This table holds the density of states near the Fermi level, work function and maximum atomic spin moment of 14 films with (001) faces. All values were computed in Quantum ESPRESSO at the PBE level.

```
crystal        crystal structure                     film  DOS within 0.2 eV of the Fermi level (states/eV per atom)  work function (eV)  max. spin moment of an atom (μB)
Ni2Pt3(001)                    –  10 Å, Ni at the surface                                                      1.513                4.64                              0.96
Mn2Ru3(001)                 Immm                   13.3 Å                                                      1.311                4.32                              2.16
Co(001)                      fcc                    3.5 Å                                                      1.205                4.58                              1.80
Mn3BP2(001)                    –    9 Å, B at the surface                                                      0.772                4.62                              1.91
AlCo2Cu2(001)             I4/mmm                   14.6 Å                                                      1.132                4.46                              0.95
Sr2VO4(001)               I4/mmm                   12.8 Å                                                      0.372                1.88                              0.59
NiPd(001)                   Pmmn                   10.8 Å                                                      1.680                4.64                              0.93
Ba2RuO4(001)              I4/mmm                    6.8 Å                                                      0.494                1.92                              1.02
Mn3AsP2(001)                   –   9 Å, As at the surface                                                      0.707                4.80                              2.40
MnP(001)                       –    9 Å, P at the surface                                                      0.629                4.94                              2.28
Fe(001)                        –   9 Å, Fe at the surface                                                      1.000                4.72                              2.75
VO2(001)                    C2/m                   12.3 Å                                                      0.453                4.74                              0.93
Co2Ru3(001)                    –  10 Å, Co at the surface                                                      1.674                4.35                              1.63
MnO(001)                       –  11 Å, Mn at the surface                                                      0.325                3.12                              4.11
```

Of the crystals in the table, MnP(001) has the largest work function, 4.94 eV, and Sr2VO4(001) the smallest, 1.88 eV. The maximum atomic spin moments do not follow the work functions in any clear way in these data.